## The density of states near the Fermi level, defect formation energy and outward shift of the neighbours of point defects in crystals that contain lanthanum

With PBEsol in the unnamed code, the density of states near the Fermi level, defect formation energy and outward shift of the neighbours were calculated for 9 point defects in crystals that contain lanthanum, and the table collects the results.

| crystal | crystal structure | defect | DOS within 0.4 eV of the Fermi level (states/eV per atom) | defect formation energy (eV) | mean outward shift of neighbours (Å) |
|---|---|---|---|---|---|
| La5Sn3 | P6_3/mcm | Sn vacancy, cell of 31 atoms | 1.19 | 0.988 | −0.04 |
| LaIr3 | R-3m | La vacancy (20-fold site), cell of 35 atoms | 0.90 | 2.880 | −0.07 |
| LaTe3 | – | La vacancy, sheet, cell of 31 atoms | 0.79 | 1.987 | −0.11 |
| La3Pt3Bi4 | I-43d | Pt-on-Bi antisite, cell of 40 atoms | 0.75 | 1.075 | −0.01 |
| LaS | rock salt | La vacancy, cell of 31 atoms | 0.51 | −1.614 | 0.00 |
| La2MgZn3Al4 | P-4m2 | Zn vacancy (4-fold site), cell of 29 atoms | 0.43 | 2.229 | 0.00 |
| LaPt3Si | P4mm | Si vacancy, cell of 29 atoms | 0.40 | 2.755 | −0.13 |
| La3Co4Sn13 | Pm-3n | Sn vacancy (12-fold site), cell of 39 atoms | 0.40 | 0.222 | 0.03 |
| LaCrAsS | P4/nmm | As-on-Cr antisite, cell of 32 atoms | 0.35 | 0.694 | 0.28 |

The defect formation energy ranges from −1.614 eV for the La vacancy in LaS to 2.880 eV for the La vacancy in LaIr3. The outward shift of the neighbours and the defect formation energy tend to move in opposite directions across the table. The tendency does not hold for the Zn vacancy in La2MgZn3Al4 and the Sn vacancy in La5Sn3: the outward shift of the neighbours of the Zn vacancy in La2MgZn3Al4 is larger (0.00 Å against −0.04 Å), but its defect formation energy, 2.229 eV, is higher than that of the Sn vacancy in La5Sn3, 0.988 eV.

Defect energies are given for neutral defects, with atoms exchanged with the pure elements.